# Crystals of space group I4mm: volume per atom, maximum zone-centre phonon frequency without LO shift and minimum optical phonon frequency

We calculated the volume per atom, maximum zone-centre phonon frequency without LO shift and minimum optical phonon frequency of 9 crystals of space group I4mm. The method was PET-OMat-S, and the program was UPET 0.3.1. The mean atomic mass is not a calculated result. It follows from the formula.

```
crystal      volume per atom (Å³)  max. phonon at Γ, no LO shift (cm⁻¹)  mean atomic mass (u)  min. optical phonon at Γ (cm⁻¹)
ZrWO5                        20.1                                977.33                 50.72                          -166.44
Ba2Mn2BiSb3                  31.4                                187.43                119.85                          -110.59
InPdSi                       18.3                                236.69                 83.11                            48.89
NaPtGe3                      20.5                                204.85                 87.19                            71.89
NdIrGe3                      20.0                                254.25                110.87                            74.92
Co3Ni2Pd2                    12.2                                254.66                 72.43                            81.93
VW2Si5Ge                     13.7                                404.61                 70.19                           104.19
SrCeAlO4                     12.7                                656.32                 45.53                           113.04
Al3RuW                       14.6                                398.98                 73.17                           124.17
```

The table shows a trend. When the volume per atom is larger, the minimum optical phonon frequency is mostly lower. Compare Al3RuW and Co3Ni2Pd2: volume per atom 14.6 Å³ and 12.2 Å³, minimum optical phonon frequency 124.17 cm⁻¹ and 81.93 cm⁻¹. Here the crystal with the larger volume per atom has the higher minimum optical phonon frequency, against the trend. ZrWO5 and NdIrGe3 have nearly the same volume per atom: 20.1 Å³ and 20.0 Å³. Their minimum optical phonon frequency differs clearly, -166.44 cm⁻¹ against 74.92 cm⁻¹. The volume per atom ranges from 12.2 Å³ for Co3Ni2Pd2 to 31.4 Å³ for Ba2Mn2BiSb3. A negative value in this table marks an imaginary phonon frequency. An imaginary frequency means that the structure is not stable in this form.